Calculated degree of spin polarisation near the Fermi level, net spin moment per atom and density of states near the Fermi level of crystals that contain titanium

The table below gives degree of spin polarisation near the Fermi level, net spin moment per atom and density of states near the Fermi level for 10 crystals that contain titanium, calculated with r2SCAN using VASP. The crystal structures were relaxed beforehand with a different method, LDA.

```
crystal             degree of spin polarisation (%)  net moment per atom (μB)  DOS within 0.2 eV of the Fermi level (states/eV per atom)
LaScTiAlO6 (R3)                                 100                     0.100                                                        0.5
HfTiVO6 (P3m1)                                  100                     0.111                                                        0.3
TiCrPb2O6 (P4/mmm)                              100                     0.200                                                        0.3
NaTiSeS (Pmm2)                                   99                     0.250                                                        0.3
TiNbO4 (P-4m2)                                   98                     0.166                                                        0.6
La2TiMnO6 (Fm-3m)                                96                     0.100                                                        0.3
TiMn2AuO4 (Pmmm)                                 72                     1.173                                                        0.2
TiMnPb2O6 (P4/mmm)                               71                     0.304                                                        0.1
TiClF (P6_3/mmc)                                 31                     0.413                                                        0.6
HfTiFe2O6 (R3)                                   18                     0.314                                                        0.6
```

Across the table, a larger net spin moment per atom tends to go with a lower degree of spin polarisation near the Fermi level. Compare TiCrPb2O6 with La2TiMnO6. Although TiCrPb2O6 has the larger net spin moment per atom (0.200 μB, against 0.100 μB), its degree of spin polarisation near the Fermi level of 100 % is higher than the 96 % of La2TiMnO6. TiMn2AuO4 and HfTiFe2O6 also go against the tendency. The net spin moment per atom of TiMn2AuO4 is 1.173 μB and that of HfTiFe2O6 is 0.314 μB, while their degrees of spin polarisation near the Fermi level are 72 % and 18 %, so the degree of spin polarisation near the Fermi level of TiMn2AuO4 is higher. Calculations of this kind do not tell us whether all of these crystals can actually be made. Some of them exist only on paper.